The table below lists the maximum shift of a host atom, defect formation energy and outward shift of the neighbours of 7 titanium vacancies, calculated with SevenNet-0 in SevenNet.

```
crystal     crystal structure                                       defect  max. shift of a host atom (Å)  defect formation energy (eV)  mean outward shift of neighbours (Å)
Zr3TiC4                 Pm-3m                 Ti vacancy, cell of 31 atoms                            0.2                           7.3                                  0.17
Ti4InSbC2               P-6m2   Ti vacancy (site 2 of 2), cell of 31 atoms                            0.1                           3.7                                  0.13
Ti6Si2B                 P-62m  Ti vacancy (14-fold site), cell of 26 atoms                            0.1                           2.7                                  0.09
TiTa3Al2C2               P3m1                 Ti vacancy, cell of 31 atoms                            0.1                           4.2                                  0.07
Ti2Pt2SiGe                R3m   Ti vacancy (site 1 of 2), cell of 23 atoms                            0.0                           2.0                                  0.00
Hf3Ti2Ga3            P6_3/mcm                 Ti vacancy, cell of 31 atoms                            0.1                           1.8                                 -0.05
TiSiO4                     P2   Ti vacancy (site 2 of 3), cell of 35 atoms                            1.0                          14.6                                 -0.12
```

Defect formation energy and maximum shift of a host atom tend to rise together here, with some exceptions. Against the tendency, the Ti vacancy in Ti2Pt2SiGe shows a higher defect formation energy than the Ti vacancy in Hf3Ti2Ga3 (2.0 eV vs. 1.8 eV), while its maximum shift of a host atom is smaller (0.0 Å vs. 0.1 Å). Defect formation energy ranges from 1.8 eV for the Ti vacancy in Hf3Ti2Ga3 up to 14.6 eV for the Ti vacancy in TiSiO4. Energies are for neutral defects, with the pure elements as the source and sink of atoms.